The following values of density and elastic constant C12 were obtained from LDA calculations in SIESTA for 11 crystals of two elements.

| crystal | density (g/cm³) | C12 (GPa) |
|---|---|---|
| PtSn (CsCl type) | 14.4 | 152.0 |
| HfS (WC type) | 10.7 | 116.2 |
| VMn (CsCl type) | 7.9 | 150.5 |
| TaS2 (CdI2 type) | 7.7 | 37.1 |
| SnC (R-3m) | 6.7 | 61.2 |
| YZn (CsCl type) | 6.2 | 58.9 |
| LiGa (Fd-3m) | 4.5 | 40.9 |
| GaP (wurtzite) | 4.2 | 54.5 |
| ScSi3 (Cu3Au type) | 3.6 | 81.1 |
| Li2Se (antifluorite) | 3.0 | 19.2 |
| Li2S (antifluorite) | 1.7 | 20.1 |

The table shows a tendency for the elastic constant C12 to be higher in crystals whose density is higher. The tendency does not hold for every pair. For TaS2, the density is higher than for ScSi3 (7.7 g/cm³ and 3.6 g/cm³), but the elastic constant C12 is lower (37.1 GPa and 81.1 GPa). Averaged over the 3 crystals that contain lithium, the density is 3.1 g/cm³. For the remaining crystals the mean is 7.7 g/cm³.